This table contains calculated volume per atom and formation energy for 12 crystals that contain silver. Method: PET-MAD-S 1.6+D3(BJ). Code: UPET 0.3.1. Unlike the other columns, the mean atomic mass requires no calculation beyond the formula.

```
crystal    structure  volume per atom (Å³)  formation energy (eV/atom)  mean atomic mass (u)
Li4AgF5         C2/m                  9.49                      −2.762                    23
AlAgSeS           Cc                 22.40                      −0.838                    61
Li2NbAgS4      P-42m                 26.80                      −1.087                    43
GaAgTe2        I-42d                 30.19                      −0.321                   108
LiAgH2        Pmn2_1                 10.36                      −0.088                    29
La3AgGeS7       P6_3                 22.74                      −1.862                    68
La3AgSiS7       P6_3                 22.50                      −1.952                    65
AgCl       rock salt                 20.90                      −0.658                    72
Ba2AgSb      Heusler                 35.25                      −0.887                   126
AgAu2PSe4      I-42m                 24.07                       0.027                   106
AgBiCl4         C2/m                 27.24                      −0.999                    76
ScAgP2S6       P-31c                 21.05                      −0.875                    41
```

- The volume per atom is largest for Ba2AgSb and smallest for Li4AgF5, at 35.25 Å³ and 9.49 Å³ respectively.
- Crystals with a larger volume per atom tend to have a higher mean atomic mass.
- An exception is Li2NbAgS4: its volume per atom is larger than that of AgCl (26.80 Å³ against 20.90 Å³), yet its mean atomic mass is lower (43 u against 72 u).
- For the 3 members that contain lithium, the mean volume per atom is 15.55 Å³. For all other members it is 25.15 Å³.